## Distance to the site's neighbours and change in volume per atom of point defects in crystals that contain silicon

Listed below are 11 point defects in crystals that contain silicon, each with its distance to the site's neighbours and change in volume per atom, all calculated with PBEsol as implemented in GPAW 26.7.0.

| crystal | crystal structure | defect | mean distance to neighbours (Å) | change in volume (%) |
|---|---|---|---|---|
| Si4Ge9Sn3 | P3m1 | 8.33% B | 2.2155 | -2.0 |
| SiGe | P-6m2 | 6.25% P | 2.3654 | -0.7 |
| Si7Ge3 | Imm2 | 2.86% As | 2.4627 | 0.0 |
| Si5Ge2 | R3m | Al-doped, cell of 42 atoms | 2.4390 | 0.5 |
| Si2Ge | P-3m1 | Sb-doped, cell of 24 atoms | 2.5880 | 1.4 |
| PdPt3Si4 | Pmc2_1 | 16.7% Ga | 2.7148 | 1.6 |
| SiGe2 | I-4m2 | Sb-doped, cell of 30 atoms | 2.6315 | 1.7 |
| Si5Ge2C3 | Cm | 16.7% B | 1.9945 | 2.0 |
| Mg6SiGe2 | Immm | 25% Sb | 2.9095 | 2.9 |
| SiO2 | P3_221 | 5.56% F | 2.0995 | 5.5 |
| SiC | wurtzite | 25% Sb, −0.75% biaxial strain in the (0001) plane | 2.3150 | 13.9 |

At the extremes of the table are SiC with 25% Sb, whose change in volume per atom of 13.9 % is the largest change in volume per atom listed, and Si4Ge9Sn3 with 8.33% B, whose change in volume per atom of -2.0 % is the smallest change in volume per atom. In these data, knowledge of the change in volume per atom gives little indication of the distance to the site's neighbours. Separating out the 8 crystals that contain germanium gives a mean change in volume per atom of 0.7 % for this group and 7.0 % for the others.